## Calculated density, formation energy and volume per atom of crystals of space group P4/mmm that contain oxygen

We calculated the density, formation energy and volume per atom of 13 crystals of space group P4/mmm that contain oxygen with PBEsol, using VASP, and collected the results in this table. Unlike the other columns, the mean atomic mass is simply worked out from each formula.

| crystal | density (g/cm³) | mean atomic mass (u) | formation energy (eV/atom) | volume per atom (Å³) |
|---|---|---|---|---|
| Yb2TiSnO6 | 8.56 | 60.87 | -2.8511 | 11.8 |
| Ba2LaNbO6 | 6.10 | 60.25 | -2.8828 | 16.4 |
| Ba2Zr3PbO9 | 6.84 | 59.97 | -3.1048 | 14.6 |
| Ba3Nb2SnO9 | 6.94 | 57.37 | -2.7807 | 13.7 |
| ZrCd2SnO6 | 6.62 | 53.07 | -1.6916 | 13.3 |
| BaSrRh2O6 | 7.06 | 52.68 | -1.6515 | 12.4 |
| Sr2ScBiO6 | 6.18 | 52.52 | -2.4431 | 14.1 |
| SrTi2PbO6 | 6.76 | 48.65 | -2.8425 | 11.9 |
| Sr2CaSn3O9 | 5.96 | 47.70 | -2.2671 | 13.3 |
| Sr2FeRuO6 | 6.15 | 42.81 | -2.0140 | 11.6 |
| KGdCo2O6 | 6.50 | 41.02 | -1.6764 | 10.5 |
| K2TaVO6 | 5.69 | 40.61 | -2.4635 | 11.9 |
| Sr2VAsO6 | 5.68 | 39.71 | -2.4247 | 11.6 |

In most cases, the crystals with a higher mean atomic mass also show a higher density. Compare Ba2LaNbO6 with SrTi2PbO6. Although the mean atomic mass of Ba2LaNbO6 is higher (60.25 u against 48.65 u), its density is lower, at 6.10 g/cm³ against 6.76 g/cm³. The volume per atom explains why Ba2LaNbO6 is less dense than SrTi2PbO6 despite its heavier atoms: 16.4 Å³ for Ba2LaNbO6 against 11.9 Å³ for SrTi2PbO6. With density equal to mean atomic mass over volume per atom, the extra room wins out over the higher mass. On average, the density is 7.02 g/cm³ for the 4 crystals that contain tin and 6.33 g/cm³ for the rest.